Below are calculated values for 14 crystals of space group P6_3/mmc. The table gives the elastic constant C11, elastic constant C33 and Young's modulus, computed with PBE in the unnamed code. The calculations do not give the mean atomic mass. It is derived from the formula of each crystal.

```
crystal   C11 (GPa)  C33 (GPa)  Young's modulus (GPa)  mean atomic mass (u)
WMoN2        608.57     753.82                    516                  77.0
AlCuO2       282.81     526.97                    207                  30.6
GaCuO2       220.85     446.19                    156                  41.3
AlW3C2       372.41     378.09                    265                 100.4
InCuO2       162.86     303.30                     99                  52.6
Si           181.03     204.98                    150                  28.1
CuInS2        69.27     196.99                     40                  60.6
ScIn3C3      234.17     158.82                    168                  60.8
InCuSe2       51.11     158.68                     28                  84.1
GaInSe3       73.97      96.80                     44                  84.3
Ca3BAsO3     147.75      94.50                    104                  31.7
La2Sn         67.23      81.71                     46                 132.2
La2Ge         70.09      81.25                     44                 116.8
ScTl3C3      165.97      75.99                     93                  99.2
```

- The highest elastic constant C33 belongs to WMoN2, at 753.82 GPa. The lowest belongs to ScTl3C3, at 75.99 GPa.
- As a tendency, the elastic constant C11 is higher in crystals whose elastic constant C33 is higher.
- An exception to the trend: CuInS2 has a higher elastic constant C33 than ScTl3C3 (196.99 GPa against 75.99 GPa), but a lower elastic constant C11 (69.27 GPa against 165.97 GPa).
- Only one element differs along AlCuO2 526.97 GPa, GaCuO2 446.19 GPa, InCuO2 303.30 GPa, each time one row further down the group. Each step lowers the elastic constant C33.